**Crystals of three elements compared by density and minimum optical phonon frequency**

Calculations with r2SCAN, run in VASP 6.6.1, provide the density and minimum optical phonon frequency of the 15 crystals of three elements in the table below.

| crystal | structure | density (g/cm³) | min. optical phonon at Γ (cm⁻¹) |
|---|---|---|---|
| Al3As2P | Imm2 | 3.29 | 104.0 |
| RbCaF3 | cubic perovskite | 3.42 | 65.7 |
| KSnSb | P6_3mc | 4.20 | 32.5 |
| InBP2 | P-4m2 | 4.37 | 128.9 |
| YSc4N5 | C2/m | 4.64 | 179.3 |
| MnCdSe2 | R3m | 4.95 | 43.1 |
| GaBAs2 | R3m | 5.27 | 88.7 |
| InBAs2 | R3m | 5.50 | 63.8 |
| CsCd4As3 | P4/mmm | 5.96 | 39.9 |
| BaFe2As2 | I4/mmm | 6.80 | 92.0 |
| GaAgO2 | P6_3/mmc | 7.24 | 53.3 |
| Hg4Te3Se | P3m1 | 7.69 | 16.5 |
| LuNbO4 | P-4m2 | 8.19 | -188.9 |
| NbCoSb | half-Heusler | 8.68 | 194.1 |
| LuInCu2 | Heusler | 10.07 | 108.1 |

Knowing the density of a crystal in this table tells us little about its minimum optical phonon frequency. The minimum optical phonon frequency ranges from -188.9 cm⁻¹ for LuNbO4 to 194.1 cm⁻¹ for NbCoSb.

Where the table gives a negative frequency, the mode is in fact imaginary. The structure then does not sit at a stable point in this form.